### Density of states near the Fermi level and net spin moment per atom of crystals of two elements

I ran 15 crystals of two elements through VASP at the PBEsol level. The table gives their density of states near the Fermi level and net spin moment per atom. The structures were relaxed first, with PBE. These calculations used them as they were.

| crystal | DOS within 0.2 eV of the Fermi level (states/eV per atom) | net moment per atom (μB) |
|---|---|---|
| Cr3Se4 (C2/m) | 0.339 | 1.423 |
| Cr3S4 (C2/m) | 0.402 | 1.345 |
| CrAu4 (I4/m) | 0.503 | 0.766 |
| MnSi (P2_13) | 0.660 | 0.486 |
| Fe2Co (Fmmm) | 0.695 | 2.283 |
| FeSi (NiAs type) | 0.760 | 0.393 |
| Co3Mo (P6_3/mmc) | 0.791 | 0.217 |
| Co9Cu (Amm2) | 0.808 | 1.445 |
| Co9Ag (Amm2) | 0.827 | 1.472 |
| FeGe (P2_13) | 0.882 | 0.527 |
| MnFe3 (P2/m) | 1.076 | 1.843 |
| Ni2Au (C2/m) | 1.556 | 0.357 |
| FeNi (CsCl type) | 1.632 | 1.742 |
| Ni5Pd3 (I4/mmm) | 1.689 | 0.582 |
| Ni3Pd (Pmmn) | 2.053 | 0.592 |

Density of states near the Fermi level and net spin moment per atom don't seem related here. Neither one tells you much about the other. The mean density of states near the Fermi level is 1.732 states/eV per atom for the 4 crystals that contain nickel. For all others it is 0.704 states/eV per atom.